**Crystals of space group P4_2/mnm that contain oxygen: minimum direct gaps**

Here you will find calculated values of the minimum direct gaps for 6 crystals of space group P4_2/mnm that contain oxygen. The calculations were done with LDA in GPAW 26.7.0. The geometries were not relaxed with the method used for the values here, but with r2SCAN. The mean atomic mass depends only on the formula and is listed for reference, not as a calculated result.

```
crystal  mean atomic mass (u)  minimum direct gap (eV)
MgO                     20.15                      3.4
ZrO2                    41.07                      3.5
BeO                     12.51                      7.2
ZnO                     40.69                      0.7
Ta2ZnO6                 58.14                      2.6
HfO2                    70.16                      3.8
```

The minimum direct gap ranges from 0.7 eV for ZnO to 7.2 eV for BeO. Comparing the mean atomic mass with the minimum direct gap across the table, no clear pattern appears. With a mean atomic mass of 41.07 u for ZrO2 and 40.69 u for ZnO, the two are close in this respect. Their minimum direct gap, however, differs clearly, at 3.5 eV against 0.7 eV.